### Calculated maximum atomic spin moment and formation energy of crystals of space group Fmmm that contain nickel

Below you will find 7 crystals of space group Fmmm that contain nickel, each with its maximum atomic spin moment and formation energy. These numbers were calculated, not measured: the method is PBEsol, and the program is VASP.

| crystal | max. spin moment of an atom (μB) | formation energy (eV/atom) |
|---|---|---|
| Al2Ni3Pt3 | 0.328 | −0.6206 |
| Fe2Co3Ni3 | 2.645 | −0.0369 |
| FeNi | 2.576 | −0.0150 |
| Mn2Fe3Ni7 | 2.746 | −0.0076 |
| MnFe4Co6Ni4Pd | 2.988 | 0.0153 |
| Fe4Ni | 2.325 | 0.0184 |
| Fe3Ni2 | 2.414 | 0.0228 |

Of all the crystals in the table, MnFe4Co6Ni4Pd has the largest maximum atomic spin moment, 2.988 μB, and Al2Ni3Pt3 has the smallest, 0.328 μB. In this table, the formation energy and the maximum atomic spin moment are not related in any clear way.